Crystals that contain tellurium, elastic constant C11 and longitudinal speed of sound

This entry collects 8 crystals that contain tellurium. For each one I list the elastic constant C11 and longitudinal speed of sound, calculated in UPET 0.3.1 at the PET-MAD-S 1.6+D3(BJ) level.

\begin{tabular}{lrr}
\hline
crystal & C11 (GPa) & longitudinal speed of sound (km/s) \\
\hline
HgTe (zinc blende) & 45 & 2.58 \\
AgInTe2 (I-42d) & 50 & 3.08 \\
Cd4HgTe3Se2 (R3m) & 65 & 3.14 \\
Cd2TeSe (R3m) & 66 & 3.31 \\
ZnCd4Te4Se (I-4m2) & 67 & 3.32 \\
BaLiTeF (P4/nmm) & 85 & 3.86 \\
Mg5Te4S (I-4m2) & 63 & 4.02 \\
Zn2TeSe (R3m) & 95 & 4.03 \\
\hline
\end{tabular}

Of all rows, Zn2TeSe shows the highest longitudinal speed of sound, at 4.03 km/s. The lowest longitudinal speed of sound belongs to HgTe, at 2.58 km/s. I see a tendency for the longitudinal speed of sound to be higher where the elastic constant C11 is higher. Compare Cd2TeSe and Mg5Te4S. The elastic constant C11 of Cd2TeSe is higher (66 GPa against 63 GPa), and still its longitudinal speed of sound is lower (3.31 km/s against 4.02 km/s). These calculations don't tell me whether all of these crystals can actually be made. Some exist only on paper.